For 15 crystals of four elements, the effective hole mass and band gap were calculated with PBEsol+D3 using SIESTA. The results are given in the table below. Prior to these calculations, the structures were relaxed with PBEsol. The mean atomic mass column was determined from the composition alone and did not depend on the calculations.

```
crystal        structure  hole mass (mₑ)  mean atomic mass (u)  band gap (eV)
Cs2Sn2Br3Cl3       P-4m2            0.04                 84.93          0.365
Cs2Ge2Br3Cl3       P-4m2            0.04                 75.71          0.413
AlGaInAs3             Cm            0.11                 72.72          0.671
Al3Ga2Sb4As          R3m            0.11                 78.24          0.332
MgCdHgSe3           P3m1            0.13                 95.70          0.383
MgZnHgTe3             Cm            0.18                112.18          0.796
B3SbAsP             Imm2            0.24                 43.35          0.482
Al3Ga2InP6            Cm            0.29                 43.42          1.383
NaLiAs2Se4            Cm            0.47                 61.96          0.533
CsRbPb2I6         Pmn2_1            0.77                139.42          2.389
LiGa2AgS4          I-42m            0.82                 47.81          1.569
LaAl2BiO6         P4/nbm            1.00                 49.78          2.878
Si2GeSnO8           Cmm2            1.39                 31.29          2.188
Sr3LiAsO6           R-3c            1.98                 40.07          2.854
MgZnSiO4      I2_12_12_1            3.17                 25.97          3.435
```

In most cases, a larger band gap was accompanied by a larger effective hole mass. The trend was broken by Cs2Ge2Br3Cl3 and Al3Ga2Sb4As: although the band gap was larger for Cs2Ge2Br3Cl3 (0.413 eV) than for Al3Ga2Sb4As (0.332 eV), the effective hole mass of Cs2Ge2Br3Cl3 was smaller, at 0.04 mₑ against 0.11 mₑ.

Another exception concerned AlGaInAs3 and B3SbAsP. The band gap of AlGaInAs3, 0.671 eV, was larger than the 0.482 eV of B3SbAsP, whereas its effective hole mass, 0.11 mₑ, was smaller than the 0.24 mₑ found for B3SbAsP. The 4 crystals that contain oxygen had a mean effective hole mass of 1.89 mₑ, compared with 0.29 mₑ for the remainder.